The table lists the maximum shift of a host atom and gap between filled and empty levels of 13 point defects in crystals that contain oxygen, calculated with r2SCAN in the unnamed plane-wave code.

| crystal | crystal structure | defect | max. shift of a host atom (Å) | gap between filled and empty levels (eV) |
|---|---|---|---|---|
| MgZn2O3 | Pmm2 | O vacancy (site 2 of 4), cell of 23 atoms | 0.28 | 1.91 |
| K3TaO8 | I-42m | O vacancy (5-fold site), cell of 23 atoms | 0.61 | 3.89 |
| ScZn3AlO6 | R3m | O vacancy (site 6 of 6), cell of 32 atoms | 0.41 | 1.37 |
| SnSiO4 | Cmmm | O vacancy (3-fold site), −1% biaxial strain in the (001) plane, cell of 23 atoms | 0.24 | 2.98 |
| Mg2ZnHgO4 | Amm2 | Zn-on-Hg antisite, cell of 32 atoms | 0.25 | 1.27 |
| Li3Al2GaO6 | C2/m | O vacancy (site 2 of 2), cell of 47 atoms | 0.40 | 4.40 |
| SiGeO4 | C222_1 | Si interstitial, cell of 25 atoms | 0.83 | 2.90 |
| Hf2TiVO8 | Cm | O vacancy (next to 2 Hf and 1 V), cell of 35 atoms | 0.23 | 0.45 |
| Na7Al3O8 | P-1 | Na vacancy (site 7 of 7), cell of 35 atoms | 0.28 | 0.00 |
| LaBi2IO4 | P4/mmm | I-on-Bi antisite, cell of 32 atoms | 0.09 | 2.07 |
| Ba3MgTaNbO9 | P3m1 | Ba interstitial, cell of 31 atoms | 1.61 | 0.20 |
| ZrO2 | Pca2_1 | O vacancy (3-fold site), cell of 23 atoms | 0.08 | 1.14 |
| Ba4Cu2S3O3 | Cm | F interstitial, cell of 37 atoms | 0.31 | 0.00 |

Range of the maximum shift of a host atom: from 0.08 Å for the O vacancy in ZrO2 to 1.61 Å for the Ba interstitial in Ba3MgTaNbO9. The maximum shift of a host atom and the gap between filled and empty levels show no consistent connection here. Averaged over the 3 crystals that contain magnesium, the maximum shift of a host atom is 0.71 Å. Averaged over the others, it is 0.35 Å.